## Calculated elastic constant C13, effective electron mass, elastic constant C11 and elastic constant C12 of crystals of space group P4/mmm

Calculated values of elastic constant C13, effective electron mass, elastic constant C11 and elastic constant C12 are reported here for 9 crystals of space group P4/mmm. All calculations used LDA as implemented in the unnamed code.

| crystal | C13 (GPa) | electron mass (mₑ) | C11 (GPa) | C12 (GPa) |
|---|---|---|---|---|
| SrCaSn2O6 | 88.97 | 0.230 | 343.58 | 91.83 |
| SrSn2PbO6 | 98.05 | 0.251 | 329.17 | 98.34 |
| CaSn2PbO6 | 97.04 | 0.261 | 335.56 | 98.57 |
| LuAl2BiO6 | 137.90 | 0.326 | 397.91 | 142.73 |
| LaYAl2O6 | 134.85 | 0.489 | 401.47 | 143.24 |
| LaAl2BiO6 | 142.54 | 0.416 | 373.39 | 144.27 |
| ScAl2BiO6 | 132.27 | 0.554 | 393.96 | 147.43 |
| LaLuAl2O6 | 135.17 | 0.488 | 401.04 | 149.73 |
| LaScAl2O6 | 129.70 | 0.724 | 393.44 | 157.30 |

- LaScAl2O6 has the largest effective electron mass, at 0.724 mₑ. SrCaSn2O6 has the smallest, at 0.230 mₑ.
- A higher elastic constant C12 mostly goes with a larger effective electron mass in this table.
- Compared with LaYAl2O6, LaAl2BiO6 has a higher elastic constant C12 (144.27 GPa against 143.24 GPa) but a smaller effective electron mass (0.416 mₑ against 0.489 mₑ), contrary to the tendency.
- Averaged over the 3 entries that contain tin, the effective electron mass is 0.247 mₑ, compared with 0.499 mₑ for the rest.